Computed distance to the site's neighbours, substitution energy, density of states near the Fermi level and change in volume per atom of lithium-doped crystals

Calculations with r2SCAN in the unnamed plane-wave code gave the distance to the site's neighbours, substitution energy, density of states near the Fermi level and change in volume per atom of 13 lithium-doped crystals, which are listed in the table.

```
crystal   crystal structure                      defect  mean distance to neighbours (Å)  substitution energy (eV)  DOS within 0.4 eV of the Fermi level (states/eV per atom)  change in volume (%)
AlRu              CsCl type  Li-doped, cell of 32 atoms                           2.5808                      2.70                                                      0.794                  -0.3
Fe                      bcc  Li-doped, cell of 32 atoms                           2.4690                      1.02                                                      0.753                   0.0
MnPd              CsCl type  Li-doped, cell of 32 atoms                           2.7041                      0.93                                                      0.483                   0.0
IrO2               P4_2/mnm  Li-doped, cell of 24 atoms                           2.0102                     -1.07                                                      0.458                  -1.2
AlNi                   R-3m  Li-doped, cell of 32 atoms                           2.6321                      0.86                                                      0.454                   0.9
GaNi              CsCl type  Li-doped, cell of 32 atoms                           2.5342                      0.16                                                      0.414                   0.6
In2AuSn2               C222  Li-doped, cell of 30 atoms                           2.8733                      0.34                                                      0.387                   0.0
AuSb2                  Pa-3  Li-doped, cell of 24 atoms                           2.7692                     -0.03                                                      0.382                  -0.8
In2Au          antifluorite  Li-doped, cell of 24 atoms                           2.7918                      0.68                                                      0.310                  -0.3
AgAu3            Cu3Au type  Li-doped, cell of 32 atoms                           2.8699                     -1.20                                                      0.270                  -0.7
Ag                 P6_3/mmc  Li-doped, cell of 36 atoms                           2.8818                     -0.47                                                      0.263                  -0.4
Pd2Si                 P-62m  Li-doped, cell of 27 atoms                           2.5227                      0.45                                                      0.183                  -0.5
Ca2CuO3                Immm  Li-doped, cell of 30 atoms                           1.9647                     -1.65                                                      0.115                  -0.7
```

The density of states near the Fermi level was highest for Li-doped AlRu and lowest for Li-doped Ca2CuO3, with values of 0.794 states/eV per atom and 0.115 states/eV per atom. A higher density of states near the Fermi level tended to go with a higher substitution energy in this table. An example that did not follow was Li-doped IrO2 against Li-doped In2Au. The density of states near the Fermi level was 0.458 states/eV per atom for Li-doped IrO2 and 0.310 states/eV per atom for Li-doped In2Au, yet the substitution energy of Li-doped IrO2 (-1.07 eV) was lower than that of Li-doped In2Au (0.68 eV). Likewise, Li-doped AuSb2 had a higher density of states near the Fermi level than Li-doped Pd2Si, 0.382 states/eV per atom compared with 0.183 states/eV per atom. Its substitution energy, at -0.03 eV, was nevertheless lower than the 0.45 eV recorded for Li-doped Pd2Si. All defects were treated as neutral. Their energies refer to atoms exchanged with the pure elements.